Minimum direct gap and ionisation energy of films with (100) faces

The table below lists the minimum direct gap and ionisation energy of 10 films with (100) faces, all calculated with r2SCAN in VASP. We take the structures as relaxed with LDA and do not relax them again.

```
crystal       crystal structure    film  minimum direct gap (eV)  ionisation energy (eV)
SnO2(100)              I4_1/amd   4.0 Å                     2.40                   7.661
TiSnO4(100)               I-4m2   7.6 Å                     3.75                   7.367
SiGeO4(100)              Pmn2_1   8.3 Å                     1.91                   7.145
Ga2S3(100)                 Imm2  12.6 Å                     2.28                   6.239
ZrHfO4(100)                Pmmn   7.1 Å                     4.09                   5.949
Al3As2P(100)              I-4m2   7.9 Å                     1.98                   5.737
GaTlSe2(100)             I4/mcm  15.6 Å                     0.84                   5.674
CuAsS(100)                 Pnma   5.6 Å                     0.58                   4.586
NaAlSi(100)              P4/nmm   8.1 Å                     0.37                   3.420
YSc5N6(100)                C2/m   9.6 Å                     0.88                   3.381
```

Where the ionisation energy is higher, the minimum direct gap tends to be larger too. With an ionisation energy of 7.661 eV, SnO2(100) outranks ZrHfO4(100) at 5.949 eV. Its minimum direct gap, however, comes out smaller: 2.40 eV for SnO2(100) against 4.09 eV for ZrHfO4(100). The mean ionisation energy reaches 7.030 eV in the 4 crystals that contain oxygen and 4.840 eV in the remaining crystals.